For 15 crystals of space group R3c, the mean nearest-neighbour distance and minimum direct gap were computed with PBE, using VASP. The results are given in the table.

```
crystal    mean nearest-neighbour distance (Å)  minimum direct gap (eV)
YCoO3                                    1.986                      0.4
TiRuO3                                   1.981                      0.4
HfCoO3                                   2.041                      0.4
LiNbSe3                                  2.504                      0.5
CrFeO3                                   1.949                      0.6
LiTaS3                                   2.383                      0.9
BiFeO3                                   2.026                      1.0
TiMnO3                                   1.921                      1.1
GaInO3                                   2.001                      1.5
Ag3SbS3                                  2.445                      1.5
Ag3AsS3                                  2.366                      1.6
AgNbO3                                   2.006                      2.3
CdTiO3                                   1.949                      2.5
LaBiO3                                   2.296                      3.3
KSn4P3O12                                1.737                      3.8
```

In this table there is no clear relation between the mean nearest-neighbour distance and the minimum direct gap. Although the mean nearest-neighbour distance of TiMnO3 (1.921 Å) is close to that of CdTiO3 (1.949 Å), their minimum direct gaps differ clearly, at 1.1 eV and 2.5 eV.